Table: formation energy, lattice parameter a and density of crystals of space group P6_3mc that contain gold

The table lists formation energy, lattice parameter a and density for 10 crystals of space group P6_3mc that contain gold. All values were calculated with PET-OMat-S in UPET.

```
crystal,formation energy (eV/atom),a (Å),density (g/cm³)
CaAuSb,-0.82,4.70,7.8
YAuSn,-0.85,4.71,9.4
YAuGe,-0.85,4.46,9.4
LuAuGe,-0.78,4.43,12.1
ScAuC,0.08,3.80,9.2
LaAuSn,-0.88,4.82,9.5
LaAuGe,-0.90,4.54,9.4
ScAlAu,-0.75,4.48,8.0
ScAuGe,-0.73,4.37,9.2
ScGaAu,-0.74,4.44,9.2
```

The lattice parameter a ranges from 3.80 Å for ScAuC to 4.82 Å for LaAuSn. Compare formation energy and lattice parameter a. In most cases, the crystal with the higher formation energy has the smaller lattice parameter a.

The tendency does not hold for YAuSn and LaAuGe. The formation energy is -0.85 eV/atom for YAuSn and -0.90 eV/atom for LaAuGe. The lattice parameter a is 4.71 Å for YAuSn and 4.54 Å for LaAuGe, so larger for YAuSn. 4 crystals here contain scandium. Their mean lattice parameter a is 4.27 Å. For the others, it is 4.61 Å. The lattice parameter a rises down the group in ScAuGe 4.37 Å, YAuGe 4.46 Å, LaAuGe 4.54 Å. There is no step where it falls.